## Crystals of space group P4/mmm: density of states near the Fermi level, Fermi velocity and mean nearest-neighbour distance

Listed here are 10 crystals of space group P4/mmm and their density of states near the Fermi level, Fermi velocity and mean nearest-neighbour distance, each value calculated by VASP with SCAN.

```
crystal  DOS within 0.2 eV of the Fermi level (states/eV per atom)  mean Fermi velocity (×10⁵ m/s)  mean nearest-neighbour distance (Å)
TaCo2Cu                                                        0.2                           4.404                                 2.52
CaCuO2                                                         0.2                           6.867                                 2.06
TaCuIr2                                                        0.2                           5.266                                 2.66
ZrHfSi2                                                        0.2                           4.110                                 2.67
CuAu                                                           0.3                          11.082                                 2.67
GaInSe2                                                        0.4                           8.564                                 2.84
HfTiN2                                                         0.4                           7.742                                 2.19
InSb                                                           0.5                          11.086                                 3.03
Ru2WMo                                                         0.9                           5.600                                 2.71
PdRh                                                           1.6                           3.885                                 2.70
```

A larger mean nearest-neighbour distance generally goes with a higher density of states near the Fermi level here, though not in every case. One exception: the mean nearest-neighbour distance of ZrHfSi2 is larger than that of HfTiN2, 2.67 Å against 2.19 Å, yet its density of states near the Fermi level, 0.2 states/eV per atom, is lower than 0.4 states/eV per atom. For Ru2WMo and PdRh, mean nearest-neighbour distance nearly matches (2.71 Å vs 2.70 Å), but density of states near the Fermi level does not (0.9 states/eV per atom vs 1.6 states/eV per atom). The largest mean nearest-neighbour distance belongs to InSb (3.03 Å), the smallest mean nearest-neighbour distance to CaCuO2 (2.06 Å).